On the distance to the site's neighbours and substitution energy of germanium-doped crystals

The following table gathers calculated distance to the site's neighbours and substitution energy for 10 germanium-doped crystals. The calculations were performed in UPET 0.3.1 at the PET-OMat-S level.

| crystal | crystal structure | defect | mean distance to neighbours (Å) | substitution energy (eV) |
|---|---|---|---|---|
| TiNbAl6 | C2/m | Ge-doped, cell of 24 atoms | 2.8396 | 0.297 |
| Bi2Sb2Te3S3 | – | Ge-doped, sheet, cell of 20 atoms | 2.9098 | 0.360 |
| TiNb2MoSi8 | C222 | Ge-doped, cell of 24 atoms | 2.8632 | 0.446 |
| Al10WMo | P312 | Ge-doped, cell of 48 atoms | 2.8033 | 0.594 |
| W2MoSi6 | Immm | Ge-doped, cell of 27 atoms | 2.6571 | 0.727 |
| Ga4CdAs4Se | R3m | Ge-doped, cell of 30 atoms | 2.5212 | 0.924 |
| Ga3AlAs4 | P-4m2 | Ge-doped, +1% biaxial strain in the (001) plane, cell of 32 atoms | 2.5077 | 0.963 |
| AlGaPN | P3m1 | Ge-doped, cell of 36 atoms | 2.1170 | 1.139 |
| GaInCu2O4 | P-3m1 | Ge-doped, cell of 32 atoms | 2.0299 | 1.675 |
| AlN | – | Ge-doped, sheet, cell of 32 atoms | 1.7905 | 2.279 |

No crystal in the table exceeds Ge-doped Bi2Sb2Te3S3 in distance to the site's neighbours (2.9098 Å), and none falls below Ge-doped AlN (1.7905 Å). On the whole, crystals with a larger distance to the site's neighbours have a lower substitution energy, though the tendency is not without exceptions. The tendency does not hold for Ge-doped Bi2Sb2Te3S3 and Ge-doped TiNbAl6. Although the distance to the site's neighbours of Ge-doped Bi2Sb2Te3S3 is larger (2.9098 Å as against 2.8396 Å), its substitution energy of 0.360 eV is higher than the 0.297 eV of Ge-doped TiNbAl6. The 3 crystals that contain molybdenum have a mean distance to the site's neighbours of 2.7745 Å, the remainder one of 2.3880 Å.